The table below lists the effective electron mass and minimum direct gap of 15 crystals of space group Fddd. All values were calculated with PBEsol in VASP 6.6.1.

| crystal | electron mass (mₑ) | minimum direct gap (eV) |
|---|---|---|
| K2LiVS4 | 1.58 | 1.50 |
| Rb2LiVS4 | 1.57 | 1.53 |
| Cs2LiVS4 | 1.50 | 1.57 |
| K2VAgTe4 | 1.21 | 0.63 |
| MgMn2O4 | 0.98 | 0.95 |
| Li2SO4 | 0.62 | 6.14 |
| CO2 | 0.60 | 5.37 |
| Na2SO4 | 0.52 | 5.12 |
| SiO2 | 0.52 | 5.60 |
| Rb2Pd3Te4 | 0.49 | 0.54 |
| Ag2SO4 | 0.47 | 1.37 |
| K3Ca2SbO6 | 0.44 | 2.91 |
| NaH2N | 0.43 | 1.88 |
| Na2Pd3Se4 | 0.40 | 0.56 |
| SnO2 | 0.37 | 2.00 |

In this table, minimum direct gap and effective electron mass show no clear relation to each other. Of the crystals in the table, K2LiVS4 has the largest effective electron mass, 1.58 mₑ, and SnO2 has the smallest, 0.37 mₑ. Of the crystals in the table, 4 contain vanadium. Their mean effective electron mass is 1.47 mₑ, whereas the remaining crystals have a mean of 0.53 mₑ.